## Exercise: comparing mean nearest-neighbour distance, band gap and surface energy across films with (010) faces that contain sulfur

In this exercise we look at 9 films with (010) faces that contain sulfur. For each one, the mean nearest-neighbour distance, band gap and surface energy were calculated with LDA, using CP2K.

```json
[
  {"crystal": "SnPb2S3(010)", "crystal structure": "Immm", "film": "8.8 Å", "mean nearest-neighbour distance (Å)": 2.791, "band gap (eV)": 0.488, "surface energy (J/m²)": 0.388},
  {"crystal": "BiSbTe2S(010)", "crystal structure": "Pm", "film": "14.7 Å", "mean nearest-neighbour distance (Å)": 2.730, "band gap (eV)": 0.382, "surface energy (J/m²)": 0.455},
  {"crystal": "Ge3TeSeS(010)", "crystal structure": "Cm", "film": "4.0 Å", "mean nearest-neighbour distance (Å)": 2.509, "band gap (eV)": 0.954, "surface energy (J/m²)": 0.367},
  {"crystal": "Ge2TeS(010)", "crystal structure": "Cm", "film": "8.0 Å", "mean nearest-neighbour distance (Å)": 2.505, "band gap (eV)": 0.777, "surface energy (J/m²)": 0.407},
  {"crystal": "GeSnS2(010)", "crystal structure": "Cm", "film": "7.8 Å", "mean nearest-neighbour distance (Å)": 2.466, "band gap (eV)": 0.740, "surface energy (J/m²)": 0.346},
  {"crystal": "SnS(010)", "crystal structure": "Pnma", "film": "6.0 Å", "mean nearest-neighbour distance (Å)": 2.460, "band gap (eV)": 0.727, "surface energy (J/m²)": 0.598},
  {"crystal": "TiMo2S4(010)", "crystal structure": "C2/m", "film": "6.3 Å", "mean nearest-neighbour distance (Å)": 2.324, "band gap (eV)": 0.000, "surface energy (J/m²)": 1.387},
  {"crystal": "Zn3Hg2SeS4(010)", "crystal structure": "Imm2", "film": "4.0 Å", "mean nearest-neighbour distance (Å)": 2.287, "band gap (eV)": 1.550, "surface energy (J/m²)": 0.412},
  {"crystal": "CoSbS(010)", "crystal structure": "Pmn2_1", "film": "9.7 Å", "mean nearest-neighbour distance (Å)": 2.258, "band gap (eV)": 0.000, "surface energy (J/m²)": 1.569}
]
```

Here the two properties run against each other: where the band gap is larger, the surface energy is usually lower. An exception appears with Zn3Hg2SeS4(010) and GeSnS2(010). Although Zn3Hg2SeS4(010) has the larger band gap (1.550 eV against 0.740 eV), its surface energy of 0.412 J/m² is higher than the 0.346 J/m² of GeSnS2(010).